The table below lists the formation energy and minimum optical phonon frequency of 16 crystals that contain tin, all calculated with SevenNet-l3i5 in SevenNet.

| crystal | formation energy (eV/atom) | min. optical phonon at Γ (cm⁻¹) |
|---|---|---|
| Ni2ReSn (Heusler) | 0.251 | 115 |
| CoRu2Sn (Heusler) | 0.114 | 114 |
| ThPtSn (half-Heusler) | −1.069 | 96 |
| NiAg2Sn (Pmn2_1) | 0.006 | 60 |
| Co3Ag3Sn2 (R3m) | 0.165 | 45 |
| Ge3Sn (P3m1) | 0.025 | 37 |
| Hf3SnS8 (P-4m2) | −1.040 | −29 |
| SnPb4SeS4 (R3m) | −0.518 | −30 |
| Sn2CO6 (C222) | −1.080 | −154 |
| SnPbBi2O6 (Pmm2) | −1.147 | −160 |
| SrTi2SnO6 (R32) | −2.668 | −170 |
| SnSiO4 (Pmma) | −1.950 | −172 |
| SiSn3O8 (P3m1) | −1.559 | −180 |
| LiLaSn2O6 (I-42m) | −2.060 | −203 |
| BaAl2SnO6 (P4/mmm) | −2.190 | −216 |
| Ba3Ti2SnO9 (P4/mmm) | −2.781 | −273 |

- In this set, no crystal exceeds Ni2ReSn in formation energy (0.251 eV/atom), and none falls below Ba3Ti2SnO9 (−2.781 eV/atom).
- There is a general tendency for the minimum optical phonon frequency to be higher where the formation energy is higher.
- A counterexample is provided by Ge3Sn and ThPtSn. With a formation energy of 0.025 eV/atom, Ge3Sn lies above ThPtSn at −1.069 eV/atom, but its minimum optical phonon frequency, at 37 cm⁻¹, is lower than the 96 cm⁻¹ found for ThPtSn.

Readers new to such tables should know that negative entries stand for imaginary frequencies. An imaginary frequency means the structure is not stable in the form given. These results say nothing about whether the crystals can all be made. Some of them exist only on paper.